Maximum atomic spin moment and density of states near the Fermi level in films that contain nickel

Below are maximum atomic spin moment and density of states near the Fermi level for 12 films that contain nickel. The values come from WC calculations run in SIESTA. Before these calculations, all structures had been relaxed with PBE.

| crystal | crystal structure | film | max. spin moment of an atom (μB) | DOS within 0.2 eV of the Fermi level (states/eV per atom) |
|---|---|---|---|---|
| Ni3Pd(111) | Cu3Au type | 4.2 Å | 0.8 | 1.9 |
| NiPd5(10-10) | P-3m1 | 9.6 Å | 1.0 | 1.8 |
| CoNi3Pd2(010) | Amm2 | 7.5 Å | 2.1 | 1.5 |
| FeNiB2(010) | Amm2 | 8.7 Å | 2.1 | 0.5 |
| ZnFeNiSn(110) | P4mm | 6.4 Å | 2.7 | 0.7 |
| Fe3Ni2(001) | C2/m | 16.5 Å | 2.8 | 0.9 |
| FeNi3(111) | Cu3Au type | 8.2 Å | 3.0 | 0.9 |
| Fe2NiPt(110) | Pmmm | 8.6 Å | 3.0 | 0.9 |
| MnFe2CoNi2(001) | P2/m | 18.3 Å | 3.3 | 0.7 |
| MnNiTe2(10-10) | P-3m1 | 7.0 Å | 4.0 | 0.6 |
| MnNi2Sn(110) | Heusler | 8.6 Å | 4.1 | 0.6 |
| MnAlNiPd(110) | P4mm | 8.3 Å | 4.2 | 0.5 |

The maximum atomic spin moment ranges from 0.8 μB for Ni3Pd(111) to 4.2 μB for MnAlNiPd(110). Sorting by maximum atomic spin moment brings out an inverse trend. A larger maximum atomic spin moment generally means a lower density of states near the Fermi level.

The tendency does not always hold. For FeNi3(111), the maximum atomic spin moment is larger than for FeNiB2(010) (3.0 μB against 2.1 μB), and still its density of states near the Fermi level is higher (0.9 states/eV per atom against 0.5 states/eV per atom). Also against the tendency: Fe2NiPt(110) has a larger maximum atomic spin moment than ZnFeNiSn(110) (3.0 μB and 2.7 μB), while its density of states near the Fermi level is higher (0.9 states/eV per atom and 0.7 states/eV per atom). Averaged over the 4 crystals that contain manganese, the maximum atomic spin moment comes to 3.9 μB. Over the others it comes to 2.2 μB.